The table covers 19 crystals of space group P3m1. Its columns give the mean nearest-neighbour distance, bulk modulus and elastic constant C33, computed with PET-OMAD-S in UPET. Bear in mind that the mean atomic mass is not a computed value. The formula fixes it.

```
crystal      mean nearest-neighbour distance (Å)  bulk modulus (GPa)  mean atomic mass (u)  C33 (GPa)
HgPb2TeS2                                   2.73                23.7                 134.5       22.0
Zn2HgTeSe2                                  2.49                52.6                 102.8       95.7
Cd3Hg3SeS5                                  2.54                57.3                  98.2       90.6
Cd2PI                                       2.59                30.7                  95.7       38.7
ZnCd2Se3                                    2.54                53.7                  87.9       94.6
Mg3ZnHg2Se6                                 2.56                49.2                  84.4       76.9
Al3Ga3Sb5P                                  2.58                52.3                  77.5      102.3
Zn5CdSe6                                    2.45                58.9                  76.1      116.5
Zr3Hf2NbN6                                  2.23               245.0                  67.3      456.6
Al2BSb2As                                   2.36                65.8                  63.9      150.2
NbVSi                                       2.45               152.5                  57.3      241.3
Ta2NbSi3C6                                  1.96               202.6                  50.9      360.6
BaAlSiH                                     2.14                49.1                  48.4       61.0
MoGeC2                                      1.98               199.9                  48.2      377.5
Y3Sc2AlN6                                   2.29               184.4                  39.0      378.8
AlGa5N6                                     1.93               185.8                  38.3      365.9
Ti5NbAl2C4                                  2.23               155.2                  36.2      272.3
Al2Ga4PN5                                   1.96               157.2                  36.2      308.6
YAlO3                                       1.96                80.7                  32.8       44.7
```

Crystals with a higher bulk modulus tend to have a higher elastic constant C33 as well. The rule is not strict. Compare YAlO3 and Al3Ga3Sb5P. YAlO3 has the higher bulk modulus, 80.7 GPa against 52.3 GPa. But its elastic constant C33, 44.7 GPa, is lower than the 102.3 GPa of Al3Ga3Sb5P.

The bulk modulus ranges from 23.7 GPa for HgPb2TeS2 to 245.0 GPa for Zr3Hf2NbN6. For the 4 crystals that contain nitrogen, the bulk modulus averages 193.1 GPa. For all the others it averages 85.6 GPa.